Table of outward shift of the neighbours and maximum shift of a host atom for point defects in crystals that contain lithium

The table lists the outward shift of the neighbours and maximum shift of a host atom of 8 point defects in crystals that contain lithium, calculated with PET-OMat-S+D3(BJ) in UPET.

```
crystal    crystal structure                                                               defect  mean outward shift of neighbours (Å)  max. shift of a host atom (Å)
Li2MgPb             P6_3/mmc                                         Mg vacancy, cell of 23 atoms                                −0.152                           0.25
LiHgP                    R3m  Li vacancy, +3% biaxial strain in the (111) plane, cell of 23 atoms                                 0.025                           0.10
LiO                    P-62m                           Li vacancy (site 1 of 2), cell of 35 atoms                                 0.036                           0.15
SrLiTiH6               F-43m                                         Li vacancy, cell of 35 atoms                                 0.043                           0.16
LiGaS2                  P3m1                                  Li-on-Ga antisite, cell of 36 atoms                                 0.046                           0.28
Li2GeTeO6                 R3                                         Te vacancy, cell of 39 atoms                                 0.185                           0.43
LiSbBr4                 R-3m                          Br vacancy (next to 3 Li), cell of 23 atoms                                 0.359                           2.40
LiH3CS3               Pna2_1                            H vacancy (site 3 of 3), cell of 63 atoms                                 0.541                           1.04
```

Of the crystals in the table, the Br vacancy in LiSbBr4 has the largest maximum shift of a host atom (2.40 Å) and the Li vacancy in LiHgP the smallest maximum shift of a host atom (0.10 Å). A larger outward shift of the neighbours is mostly accompanied by a larger maximum shift of a host atom in this table. The Li vacancy in LiO and the Mg vacancy in Li2MgPb do not follow this trend. The Li vacancy in LiO has the larger outward shift of the neighbours (0.036 Å against −0.152 Å), but its maximum shift of a host atom is smaller (0.15 Å against 0.25 Å).